Crystals that contain indium: volume per atom and density

The table below gives the volume per atom and density of 15 crystals that contain indium, calculated with SevenNet-l3i5 in SevenNet 0.13.0. The mean atomic mass in the table follows from the chemical formula alone.

| crystal | structure | volume per atom (Å³) | density (g/cm³) | mean atomic mass (u) |
|---|---|---|---|---|
| NaMn2InTe4 | I-42m | 35.141 | 4.5 | 95 |
| In4Ag | I4/mmm | 25.268 | 7.5 | 113 |
| InCu3O2 | R-3m | 15.477 | 6.0 | 56 |
| Ga3InCd2O8 | R-3m | 12.540 | 6.4 | 48 |
| Ca2In2O5 | Pmm2 | 16.099 | 4.5 | 43 |
| Zn3AlGa2In3O12 | Cm | 11.984 | 5.9 | 43 |
| In2CuSn2 | C2/c | 24.320 | 7.2 | 106 |
| AlIn5Sb2As4 | C222 | 30.684 | 5.2 | 95 |
| In2CdSe4 | spinel | 27.670 | 5.6 | 94 |
| InBiSO2 | I4mm | 16.963 | 7.6 | 78 |
| Mn3InC | Pm-3m | 12.306 | 7.9 | 58 |
| GaInAsP | I2_12_12_1 | 25.065 | 4.8 | 73 |
| RbIn6Au4 | P-6m2 | 24.798 | 9.5 | 142 |
| InAgSe | P4/mmm | 30.174 | 5.5 | 101 |
| GaIn3As2P2 | R3m | 26.584 | 4.9 | 78 |

In most cases, a crystal whose volume per atom is larger also has a higher mean atomic mass. Compare NaMn2InTe4 with RbIn6Au4: the volume per atom is 35.141 Å³ for NaMn2InTe4 and 24.798 Å³ for RbIn6Au4, so NaMn2InTe4 has the larger volume per atom. Its mean atomic mass, however, is lower, 95 u against 142 u.

In2CdSe4 and In2CuSn2 also run against the tendency: In2CdSe4 has the larger volume per atom (27.670 Å³ against 24.320 Å³), yet its mean atomic mass is lower (94 u against 106 u). For GaInAsP and RbIn6Au4, the volume per atom is almost the same (25.065 Å³ against 24.798 Å³), whereas the mean atomic mass differs clearly (73 u against 142 u). Among these crystals, NaMn2InTe4 has the largest volume per atom (35.141 Å³) and Zn3AlGa2In3O12 the smallest (11.984 Å³).